Listed below are 18 crystals of space group P-62m that contain silicon together with their lattice parameter a and maximum zone-centre phonon frequency without LO shift. These values were obtained from PET-OMat-S calculations in UPET 0.3.1.

| crystal | a (Å) | max. phonon at Γ, no LO shift (cm⁻¹) |
|---|---|---|
| Ta6Si2B | 6.926 | 617.36 |
| NbWSi | 6.962 | 462.86 |
| HfTiSi | 6.960 | 432.56 |
| Zr3Ti3SiGe2 | 7.063 | 429.13 |
| NbCoSi | 6.185 | 422.37 |
| ZrTiSi | 7.011 | 420.65 |
| VNiSi | 6.008 | 419.41 |
| VPtSi | 6.330 | 410.53 |
| CoPdSi | 6.025 | 392.96 |
| PdPtSi | 6.417 | 385.78 |
| Cs3NbAl2Si3 | 7.529 | 383.66 |
| VPdSi | 6.381 | 380.44 |
| Mo6Si2Ge | 7.010 | 371.68 |
| Ti3Pd3Si2Ge | 6.452 | 368.56 |
| W6Si2Ge | 7.109 | 367.05 |
| Pd2Si | 6.509 | 341.22 |
| CoSiGe | 6.483 | 301.76 |
| GaAu6Si2 | 7.748 | 188.24 |

The maximum zone-centre phonon frequency without LO shift and the lattice parameter a of these crystals do not appear to be related in any clear way.